Calculations with PET-OMAD-S in UPET 0.3.1 gave the elastic constant C33, volume per atom, elastic constant C44 and elastic constant C11 for 11 crystals of space group R3m, which are tabulated below.

```
crystal     C33 (GPa)  volume per atom (Å³)  C44 (GPa)  C11 (GPa)
Pb4Te2SeS       28.81                  31.1        8.2      42.76
Hg4Te2SeS       75.68                  30.7       10.4      64.95
Cd5Te2Se2S      77.84                  29.7       12.8      70.63
Ge3Pb           85.50                  27.2       15.9      74.45
Hg5Se4S         80.42                  28.1       11.5      75.11
Ga3In2Sb5       88.04                  30.9       19.9      77.82
AlIn4As5       103.25                  27.1       22.5      95.21
Be2Pb2As3P     122.68                  22.4       21.5     101.30
TaGaGeC        247.51                  16.8       10.4     140.22
Si7Ge3         157.92                  20.8       41.8     150.39
Ga4InN5        347.20                  12.2       71.2     295.55
```

The data showed a general tendency for the volume per atom to be smaller where the elastic constant C33 was higher. The comparison of Ga3In2Sb5 with Cd5Te2Se2S ran counter to this: an elastic constant C33 of 88.04 GPa against 77.84 GPa came with a volume per atom of 30.9 Å³ against 29.7 Å³, so the volume per atom of Ga3In2Sb5 was larger. The 4 crystals that contain sulfur had a mean volume per atom of 29.9 Å³, compared with 22.5 Å³ for the others.